### Density of states near the Fermi level and defect formation energy of point defects in crystals that contain platinum

For 8 point defects in crystals that contain platinum I calculated the density of states near the Fermi level and defect formation energy with LDA, using GPAW, and collected the results below.

```json
[
  {"crystal": "Mg2PtSi", "crystal structure": "P6_3/mmc", "defect": "Pt-on-Si antisite, cell of 32 atoms", "DOS within 0.4 eV of the Fermi level (states/eV per atom)": 0.208, "defect formation energy (eV)": -0.007},
  {"crystal": "LuPtBi", "crystal structure": "half-Heusler", "defect": "Lu vacancy, cell of 23 atoms", "DOS within 0.4 eV of the Fermi level (states/eV per atom)": 0.333, "defect formation energy (eV)": 3.849},
  {"crystal": "Cu4Pt", "crystal structure": "R-3m", "defect": "Cu vacancy (next to 9 Cu and 3 Pt), cell of 34 atoms", "DOS within 0.4 eV of the Fermi level (states/eV per atom)": 0.336, "defect formation energy (eV)": 1.242},
  {"crystal": "VPt2Si3", "crystal structure": "Pmc2_1", "defect": "Pt vacancy (next to 2 Pt, 5 Si and 3 V), cell of 23 atoms", "DOS within 0.4 eV of the Fermi level (states/eV per atom)": 0.385, "defect formation energy (eV)": 2.827},
  {"crystal": "Pt6SiGe2", "crystal structure": "P-62m", "defect": "Pt-on-Ge antisite, cell of 27 atoms", "DOS within 0.4 eV of the Fermi level (states/eV per atom)": 0.397, "defect formation energy (eV)": 1.872},
  {"crystal": "NbPt2Si3", "crystal structure": "Pmc2_1", "defect": "Si vacancy (next to 2 Nb, 4 Pt and 2 Si), cell of 23 atoms", "DOS within 0.4 eV of the Fermi level (states/eV per atom)": 0.429, "defect formation energy (eV)": 3.405},
  {"crystal": "ZrPtSi2", "crystal structure": "Pmma", "defect": "Zr-on-Pt antisite, cell of 32 atoms", "DOS within 0.4 eV of the Fermi level (states/eV per atom)": 0.485, "defect formation energy (eV)": 0.620},
  {"crystal": "PtIr", "crystal structure": "R-3m", "defect": "Pt vacancy, cell of 31 atoms", "DOS within 0.4 eV of the Fermi level (states/eV per atom)": 1.248, "defect formation energy (eV)": 1.289}
]
```

Of all the crystals here, the Pt-on-Si antisite in Mg2PtSi has the lowest density of states near the Fermi level, 0.208 states/eV per atom, and the Pt vacancy in PtIr the highest, 1.248 states/eV per atom. Within this table, knowing the defect formation energy doesn't help much in guessing the density of states near the Fermi level.

For the defect energies, atoms are exchanged with the pure elements, and the defects carry no charge.